**Calculated lattice parameter a and density for crystals of space group Pa-3 that contain tellurium**

Using Quantum ESPRESSO and the PBEsol method, we computed the lattice parameter a and density for 6 crystals of space group Pa-3 that contain tellurium, and the table gathers them in one place. The mean atomic mass in the table is not a result of the calculations. It follows directly from the chemical formula.

```
crystal  mean atomic mass (u)  a (Å)  density (g/cm³)
SnTe2O6                    52   8.48              5.1
MgTe2                      93   7.00              5.4
FeTe2                     104   6.20              8.7
CoTe2                     105   6.23              8.6
PdTe2                     121   6.60              8.4
CdTe2                     123   7.12              6.8
```

No crystal here exceeds FeTe2 in density, which reaches 8.7 g/cm³, and none falls below SnTe2O6, at 5.1 g/cm³. There is a general tendency in the table for a larger lattice parameter a to go along with a lower density. Compare CdTe2 and MgTe2: the lattice parameter a is larger for CdTe2 (7.12 Å, against 7.00 Å), while the density is higher (6.8 g/cm³, against 5.4 g/cm³).